### Table: maximum shift of a host atom, defect formation energy and outward shift of the neighbours of point defects in crystals that contain gallium

Here you find 11 point defects in crystals that contain gallium, each with its maximum shift of a host atom, defect formation energy and outward shift of the neighbours. These numbers come from PET-OMat-S calculations run in UPET 0.3.1.

<table>
<tr><th>crystal</th><th>crystal structure</th><th>defect</th><th>max. shift of a host atom (Å)</th><th>defect formation energy (eV)</th><th>mean outward shift of neighbours (Å)</th></tr>
<tr><td>AlGa2P3</td><td>P3m1</td><td>Al vacancy (site 2 of 2), cell of 35 atoms</td><td>0.2</td><td>4.79</td><td>−0.091</td></tr>
<tr><td>GaAlP2</td><td>P-4m2</td><td>P-on-Al antisite (site 1 of 2), cell of 24 atoms</td><td>0.0</td><td>2.95</td><td>0.025</td></tr>
<tr><td>GaP</td><td>R-3m</td><td>P vacancy, +0.75% biaxial strain in the (0001) plane, cell of 27 atoms</td><td>0.4</td><td>2.33</td><td>−0.062</td></tr>
<tr><td>AlGa2SbAs2</td><td>Cm</td><td>As-on-Al antisite (site 1 of 2), cell of 36 atoms</td><td>0.2</td><td>1.80</td><td>0.117</td></tr>
<tr><td>Al2Ga2InAs5</td><td>R3m</td><td>As vacancy (next to 1 Al and 3 In), cell of 29 atoms</td><td>0.4</td><td>1.76</td><td>−0.262</td></tr>
<tr><td>Ga5Sb2As3</td><td>Cm</td><td>Sb-on-As antisite (site 1 of 3), cell of 30 atoms</td><td>0.1</td><td>0.41</td><td>0.132</td></tr>
<tr><td>GaInSb2</td><td>P-4m2</td><td>Ga-on-In antisite, cell of 32 atoms</td><td>0.1</td><td>−0.06</td><td>−0.128</td></tr>
<tr><td>GaInP2</td><td>P3m1</td><td>Ga-on-In antisite (site 3 of 3), cell of 36 atoms</td><td>0.1</td><td>−0.47</td><td>−0.141</td></tr>
<tr><td>AlGa2In2As5</td><td>R3m</td><td>Al-on-In antisite (site 1 of 2), cell of 40 atoms</td><td>0.2</td><td>−0.60</td><td>−0.138</td></tr>
<tr><td>Ga4P3N</td><td>P-4m2</td><td>P-on-N antisite, cell of 32 atoms</td><td>0.3</td><td>−0.80</td><td>0.260</td></tr>
<tr><td>Ga3InN4</td><td>P6_3mc</td><td>Ga-on-In antisite, cell of 48 atoms</td><td>0.2</td><td>−1.13</td><td>−0.152</td></tr>
</table>

The outward shift of the neighbours is largest for the P-on-N antisite in Ga4P3N (0.260 Å) and smallest for the As vacancy in Al2Ga2InAs5 (−0.262 Å). For these crystals, the outward shift of the neighbours and the defect formation energy appear to be unrelated. Splitting the table helps here: the 5 crystals that contain indium have an average outward shift of the neighbours of −0.164 Å, the other crystals one of 0.064 Å. We treat neutral defects only, with energies for atoms exchanged with the pure elements.